## Values of distance to the site's neighbours and maximum gap near the Fermi level in a set of point defects in crystals that contain silicon

All entries in the table come from PBEsol calculations in GPAW and give the distance to the site's neighbours and maximum gap near the Fermi level of 18 point defects in crystals that contain silicon.

| crystal | crystal structure | defect | mean distance to neighbours (Å) | max. gap near the Fermi level (eV) |
|---|---|---|---|---|
| Si3N4 | Fd-3m | 16.7% Fe | 1.931 | 0.2 |
| SiC | P6_3mc | 4.17% Al | 1.989 | 1.3 |
| Si3PbC4 | P3m1 | Al-doped, cell of 32 atoms | 2.007 | 0.7 |
| Si5SnC6 | Cm | Ga-doped, cell of 24 atoms | 2.019 | 1.0 |
| SiGe4SnN8 | C2/m | 6.25% C | 2.034 | 0.9 |
| SiGeO4 | Cmmm | In-doped, cell of 24 atoms | 2.068 | 2.3 |
| SiO2 | P3_221 | 5.56% F | 2.099 | 3.2 |
| SiGe | P3m1 | 4.17% B | 2.132 | 0.3 |
| SiS2 | I-42d | Au-doped, cell of 24 atoms | 2.358 | 1.9 |
| Si5Ge | Pm | 2.5% Ga | 2.406 | 0.3 |
| Si5Ge2 | Cm | 12.5% As | 2.437 | 0.3 |
| Si2Ge | Cm | As-doped, cell of 24 atoms | 2.461 | 0.2 |
| Si2Ge3Sn | Cm | 25% Al | 2.500 | 0.3 |
| SiPbS3 | R3c | 12.5% Bi | 2.571 | 1.4 |
| Si7Ge5 | R3 | Sb-doped, cell of 24 atoms | 2.596 | 0.2 |
| SiGe2 | P3m1 | Sb-doped, cell of 36 atoms | 2.642 | 0.3 |
| ZrPtSi | half-Heusler | P-doped, cell of 24 atoms | 2.658 | 1.3 |
| Sr2Si | Pnma | 25% P | 3.356 | 0.3 |

Values of distance to the site's neighbours range from 1.931 Å for Si3N4 with 16.7% Fe to 3.356 Å for Sr2Si with 25% P. The table shows no clear relation between maximum gap near the Fermi level and distance to the site's neighbours. Grouping the crystals by whether they contain carbon gives a mean distance to the site's neighbours of 2.005 Å for the 3 that do and 2.417 Å for the others.